Calculations with PET-OMat-S+D3(BJ) in UPET 0.3.1 give the distance to the site's neighbours and change in volume per atom of the 13 point defects in crystals that contain tellurium shown in the table.

| crystal | crystal structure | defect | mean distance to neighbours (Å) | change in volume (%) |
|---|---|---|---|---|
| BiSb3Te3Se3 | R3m | P-doped, cell of 30 atoms | 2.6888 | −1.9 |
| BiSb3Te4Se2 | R3m | 16.7% Sn | 3.0524 | −0.7 |
| ZnCdTe2 | P3m1 | 16.7% In | 2.9392 | 1.1 |
| Ga8Te2Se5S | P3m1 | 16.7% Br | 2.6312 | −0.4 |
| Sb2Te3 | R-3m | I-doped, cell of 35 atoms | 3.2113 | 1.0 |
| Ga4TeSeS2 | P3m1 | Sn-doped, cell of 32 atoms | 2.5715 | 1.8 |
| Ga2TeSe | P6_3mc | S-doped, cell of 32 atoms | 2.4280 | −0.8 |
| Ga2In2TeSe3 | P3m1 | 12.5% Ge, −3% biaxial strain in the (0001) plane | 2.5738 | −0.2 |
| GaIn3Te4 | P3m1 | 16.7% Cd | 2.8052 | −1.2 |
| Sb2Te2Se | R3m | Mg-doped, cell of 35 atoms | 2.8867 | −1.4 |
| GaInTeSe | P-6m2 | 25% Bi | 2.9982 | 1.8 |
| MgTe | R3m | Se-doped, cell of 42 atoms | 2.5957 | −1.2 |
| Ga4TeSe2S | P3m1 | Bi-doped, cell of 32 atoms | 2.7495 | −0.2 |

The distance to the site's neighbours and the change in volume per atom show no clear relation in this table. Compare Sn-doped Ga4TeSeS2 and Se-doped MgTe. Their distances to the site's neighbours are close (2.5715 Å and 2.5957 Å), while their changes in volume per atom are not (1.8 % and −1.2 %).